### Point defects in crystals that contain sulfur compared by defect formation energy, maximum shift of a host atom and density of states near the Fermi level

I ran rev-vdW-DF2 calculations in Quantum ESPRESSO 7.5 for 12 point defects in crystals that contain sulfur, and the table collects the resulting defect formation energy, maximum shift of a host atom and density of states near the Fermi level.

```
crystal    crystal structure                                            defect  defect formation energy (eV)  max. shift of a host atom (Å)  DOS within 0.4 eV of the Fermi level (states/eV per atom)
Hf2TeSeS2                 Pm                  F interstitial, cell of 25 atoms                         −2.44                          0.490                                                       0.17
TaMoS4                 P-6m2               Ta-on-Mo antisite, cell of 24 atoms                         −0.55                          0.026                                                       0.45
Ta2PdS6                 C2/m                 Pd interstitial, cell of 28 atoms                          0.15                          0.088                                                       0.23
TiWMo2S8               P-6m2                  H interstitial, cell of 37 atoms                          1.40                          0.092                                                       0.29
PtWTeS3                 P3m1                Pt-on-W antisite, cell of 24 atoms                          2.27                          0.151                                                       0.63
Pt5TeSe8S               P3m1        Pt vacancy (site 2 of 5), cell of 44 atoms                          2.38                          0.157                                                       0.34
NbMoSe2S2               P3m1        Se vacancy (site 1 of 4), cell of 35 atoms                          3.00                          0.106                                                       0.45
TaWMo2S8                P3m1         S vacancy (site 2 of 8), cell of 35 atoms                          3.15                          0.048                                                       0.22
NbW2MoS8                P3m1         S vacancy (site 7 of 8), cell of 35 atoms                          3.29                          0.078                                                       0.25
NbW3Se7S                P3m1  W-on-Se antisite (site 7 of 7), cell of 36 atoms                          4.74                          0.333                                                       0.29
TaWS4                  P-6m2                       W vacancy, cell of 23 atoms                          6.06                          0.086                                                       0.65
ZrPtSe3S                P3m1                      Zr vacancy, cell of 23 atoms                          6.64                          0.076                                                       0.44
```

In this table I find no clear connection between the maximum shift of a host atom and the defect formation energy. The 3 crystals that contain tellurium average 0.266 Å in maximum shift of a host atom. The remaining ones average 0.104 Å. The largest maximum shift of a host atom in the table belongs to the F interstitial in Hf2TeSeS2, at 0.490 Å, and the smallest to the Ta-on-Mo antisite in TaMoS4, at 0.026 Å. The defects are neutral, and their energies are for atoms exchanged with the pure elements.